# Ionisation energy and electron affinity of films that contain indium

Data: ionisation energy and electron affinity of 9 films that contain indium, each value calculated in SIESTA with vdW-DF-C09. The structures used here are those relaxed with PBEsol.

```
crystal         crystal structure    film  ionisation energy (eV)  electron affinity (eV)
RbInS2(110)                 I-42d   5.2 Å                    4.70                   1.849
Sc3In2N5(110)              I4/mmm   4.5 Å                    4.03                   3.415
GaInSbN(11-20)               P3m1   3.9 Å                    4.86                   3.442
GaIn2AsP2(010)               Imm2  18.4 Å                    4.87                   3.992
GaIn2As3(010)                  Cc  19.0 Å                    4.88                   4.359
AlInCu2O4(010)               C2/m   7.6 Å                    4.80                   4.467
GaInO3(0001)                  R-3  18.8 Å                    6.33                   4.651
InBAsP(11-20)                P3m1   5.6 Å                    4.96                   4.901
In2O3(100)                   Pbcn  11.9 Å                    5.95                   4.963
```

- The highest ionisation energy belongs to GaInO3(0001) (6.33 eV), the lowest ionisation energy to Sc3In2N5(110) (4.03 eV).
- The ionisation energy and the electron affinity tend to rise together.
- GaIn2AsP2(010) and AlInCu2O4(010) run against this tendency. GaIn2AsP2(010) has the higher ionisation energy, 4.87 eV against 4.80 eV, but its electron affinity, 3.992 eV, is smaller than the 4.467 eV of AlInCu2O4(010).
- For the 3 crystals that contain oxygen, the ionisation energy averages 5.69 eV, compared with 4.72 eV for all others.